### Calculated ionisation energy and minimum direct gap for films with (110) faces

This table gives calculated values of the ionisation energy and minimum direct gap for 12 films with (110) faces. All calculations were carried out with PBE+D3(BJ) in GPAW. The geometries come from an earlier relaxation with PBEsol.

```
crystal,crystal structure,film,ionisation energy (eV),minimum direct gap (eV)
Mg2Si(110),antifluorite,8.9 Å,3.78,0.5
GaP(110),zinc blende,7.7 Å,5.33,1.9
AlSb(110),zinc blende,8.7 Å,4.70,1.3
BeSe(110),zinc blende,10.9 Å,5.93,2.9
AlCuTe2(110),I-42d,8.5 Å,5.00,1.2
GaSb(110),zinc blende,13.0 Å,4.47,0.7
CsKS(110),half-Heusler,8.2 Å,3.24,1.7
K2SiF6(110),Fm-3m,11.5 Å,8.30,6.9
CsCl(110),CsCl type,17.2 Å,5.42,4.5
SiCO4(110),C222_1,4.4 Å,8.25,6.7
Mg2Sn(110),antifluorite,4.8 Å,3.74,0.5
ZnBeO2(110),I-42d,9.0 Å,6.32,2.9
```

On the whole, the ionisation energy is higher where the minimum direct gap is larger. CsKS(110) and GaSb(110) go against this tendency. The minimum direct gap is larger for CsKS(110) (1.7 eV) than for GaSb(110) (0.7 eV), whereas the ionisation energy of CsKS(110), 3.24 eV, is lower than that of GaSb(110), 4.47 eV. For the 3 crystals that contain silicon, the mean minimum direct gap comes to 4.7 eV. For all other crystals it is 2.0 eV.